Point defects in crystals that contain magnesium: gap between filled and empty levels and defect formation energy

Calculations with PBEsol in CP2K gave the gap between filled and empty levels and defect formation energy of 9 point defects in crystals that contain magnesium, which are listed here.

```
crystal,crystal structure,defect,gap between filled and empty levels (eV),defect formation energy (eV)
Mg5CdO6,C2/m,"Mg vacancy (site 1 of 3), cell of 23 atoms",0.00,7.65
MgZnCd2S4,Pm,"S interstitial, −1.2% biaxial strain in the (001) plane, cell of 33 atoms",1.55,1.02
MgZn6Te7,R3m,"Zn vacancy (site 2 of 6), cell of 41 atoms",0.00,1.99
BaSrMgTeO6,F-43m,"Mg interstitial, cell of 41 atoms",1.11,2.53
MgZnO2,R-3m,"O vacancy, cell of 63 atoms",1.77,5.15
Mg2Al3InO8,R-3m,"Al vacancy, cell of 27 atoms",0.00,11.76
MgAlGaSe4,I-4,"Se-on-Mg antisite, cell of 35 atoms",1.20,3.57
MgZnSe2,R3m,"Zn interstitial, cell of 29 atoms",0.89,2.48
Mg5ZnO6,Cmmm,"O vacancy (site 2 of 4), cell of 23 atoms",1.63,6.72
```

Sorting by the defect formation energy does not bring the gap between filled and empty levels into any recognizable order. The mean defect formation energy is 6.76 eV among the 5 crystals that contain oxygen and 2.27 eV among the others. The highest defect formation energy in the table belongs to the Al vacancy in Mg2Al3InO8, at 11.76 eV. The lowest defect formation energy belongs to the S interstitial in MgZnCd2S4, at 1.02 eV. The defects considered are neutral. Their energies are given relative to the pure elements as the source and sink of atoms.